We consider 10 films that contain cobalt. For each of them, density of states near the Fermi level and work function were calculated with vdW-DF, using SIESTA. Before these calculations, all structures had been relaxed with PBE.

| crystal | crystal structure | film | DOS within 0.2 eV of the Fermi level (states/eV per atom) | work function (eV) |
|---|---|---|---|---|
| Al3Co5Cu5Sn2(100) | – | 7 Å, Sn at the surface | 0.870 | 4.182 |
| CoSi2(111) | fluorite | 18.6 Å | 0.487 | 5.070 |
| TiCo(110) | CsCl type | 6.3 Å | 0.752 | 3.749 |
| Al3In2Co5Cu5(100) | – | 7 Å, In at the surface | 0.894 | 4.065 |
| Al2CoRu(110) | Heusler | 8.3 Å | 0.823 | 4.582 |
| CoIrSi4(101) | P4/mmm | 12.8 Å | 0.359 | 5.006 |
| Ti2Al3Co5Cu5(100) | – | 7 Å, Ti at the surface | 0.793 | 3.623 |
| MnCo3(110) | Pmmm | 8.1 Å | 1.382 | 4.475 |
| FeCoNi(001) | P2/m | 6.1 Å | 1.111 | 4.681 |
| Co2NiSiGe(11-20) | P-6m2 | 5.7 Å | 1.217 | 4.716 |

Now we compare the density of states near the Fermi level with the work function. In this table, no clear relation between them can be seen. The work function ranges from 3.623 eV for Ti2Al3Co5Cu5(100) to 5.070 eV for CoSi2(111). So CoSi2(111) has the largest value, and Ti2Al3Co5Cu5(100) has the smallest.